This table covers 7 crystals of space group C2/m that contain tungsten. Their density and minimum optical phonon frequency were calculated with PBEsol using VASP 6.6.1.

| crystal | density (g/cm³) | min. optical phonon at Γ (cm⁻¹) |
|---|---|---|
| NbWSi4 | 7.8 | 171.2 |
| AlWO4 | 7.6 | 151.2 |
| W3Si4Ge2 | 10.7 | 144.6 |
| Ti2WMoC4 | 8.8 | 133.9 |
| WAs2 | 11.0 | 117.6 |
| Ti2W5 | 15.4 | 114.1 |
| W6C5 | 16.2 | 101.6 |

The density ranges from 7.6 g/cm³ for AlWO4 to 16.2 g/cm³ for W6C5. The minimum optical phonon frequency and the density mostly move in opposite directions in this table. NbWSi4 runs against this tendency: its minimum optical phonon frequency of 171.2 cm⁻¹ is higher than that of AlWO4 (151.2 cm⁻¹), yet its density, 7.8 g/cm³, is higher than the 7.6 g/cm³ of AlWO4.